# Computed band gap, density and mean nearest-neighbour distance for a set of crystals that contain hydrogen

The band gap, density and mean nearest-neighbour distance given below for 17 crystals that contain hydrogen were obtained from PBEsol calculations performed with Quantum ESPRESSO 7.5. Calculations at the PBEsol level generally underestimate band gaps relative to experiment.

| crystal | structure | band gap (eV) | density (g/cm³) | mean nearest-neighbour distance (Å) |
|---|---|---|---|---|
| KNaH2 | P4/mmm | 2.3 | 1.47 | 2.62 |
| Na4H3F | P4/mmm | 3.8 | 1.77 | 2.35 |
| KHF2 | R-3m | 6.7 | 1.92 | 1.52 |
| CaH12I2O6 | P321 | 3.3 | 2.71 | 1.21 |
| Ca2FeH6 | Fm-3m | 1.3 | 2.84 | 1.78 |
| CsLiH2O2 | Pm | 3.1 | 3.17 | 1.46 |
| AlHO2 | Pnma | 6.0 | 3.40 | 1.37 |
| Cs2H2SeSO8 | Pc | 4.1 | 3.56 | 1.60 |
| BaAlCuH6 | F-43m | 0.0 | 3.79 | 1.93 |
| BaSrH3NO6 | P-6 | 2.8 | 3.90 | 1.36 |
| Cs2MnHF5 | I4mm | 2.6 | 4.02 | 2.06 |
| Li2PtH6 | Fm-3m | 2.5 | 4.98 | 1.79 |
| Ba2OsH6 | Fm-3m | 1.9 | 6.16 | 1.98 |
| IrHS2 | R3m | 1.2 | 6.67 | 1.81 |
| Ag2PdH4 | I4/mmm | 0.0 | 7.62 | 1.85 |
| CoH | rock salt | 0.0 | 8.20 | 1.82 |
| HfTiH4 | P4/nmm | 0.0 | 8.24 | 1.95 |

The 3 crystals that contain fluorine have a mean band gap of 4.4 eV, compared with 2.0 eV for the remainder. On the whole, the band gap tends to be smaller where the density is higher. The trend does not hold for Cs2H2SeSO8 and KNaH2. The density is higher for Cs2H2SeSO8 (3.56 g/cm³) than for KNaH2 (1.47 g/cm³), but the band gap of Cs2H2SeSO8, 4.1 eV, is larger than the 2.3 eV of KNaH2.